# Summary of maximum atomic spin moment and density of states near the Fermi level for crystals of three elements

This memo covers 14 crystals of three elements. Their maximum atomic spin moment and density of states near the Fermi level were calculated with the unnamed plane-wave code using r2SCAN, and the results are tabulated below. Before these calculations, all structures had been relaxed using PBEsol.

<table>
<tr><th>crystal</th><th>structure</th><th>max. spin moment of an atom (μB)</th><th>DOS within 0.2 eV of the Fermi level (states/eV per atom)</th></tr>
<tr><td>Fe2CoNi5</td><td>Pmmm</td><td>3.1</td><td>0.397</td></tr>
<tr><td>Co2Ni2Ag</td><td>R-3m</td><td>2.0</td><td>1.000</td></tr>
<tr><td>MnCoNi6</td><td>P4/mmm</td><td>3.5</td><td>0.876</td></tr>
<tr><td>In3Co4Au</td><td>P-6m2</td><td>2.1</td><td>0.822</td></tr>
<tr><td>Mn2Ni3Pt3</td><td>P4mm</td><td>3.8</td><td>0.498</td></tr>
<tr><td>Al2Co3Au3</td><td>Fmmm</td><td>1.6</td><td>0.446</td></tr>
<tr><td>HoFe2Sn2</td><td>I4/mmm</td><td>3.9</td><td>0.887</td></tr>
<tr><td>FeCO3</td><td>R-3c</td><td>3.5</td><td>0.808</td></tr>
<tr><td>Co2CuAg</td><td>Cm</td><td>1.9</td><td>0.637</td></tr>
<tr><td>Rb2OsBr6</td><td>Fm-3m</td><td>1.2</td><td>0.568</td></tr>
<tr><td>ThCo2As2</td><td>P4/nmm</td><td>1.0</td><td>0.354</td></tr>
<tr><td>ThMnSe3</td><td>Cmcm</td><td>4.3</td><td>0.041</td></tr>
<tr><td>FeNiB</td><td>Ima2</td><td>2.4</td><td>0.529</td></tr>
<tr><td>Co2Ni3Cu2</td><td>Cm</td><td>2.0</td><td>0.894</td></tr>
</table>

The maximum atomic spin moment and the density of states near the Fermi level do not appear to be related in any consistent way here. For the 3 entries that contain manganese, the mean maximum atomic spin moment is 3.9 μB. The remaining entries have a mean of 2.2 μB. Of the crystals listed, ThMnSe3 has the largest maximum atomic spin moment (4.3 μB) and ThCo2As2 the smallest (1.0 μB).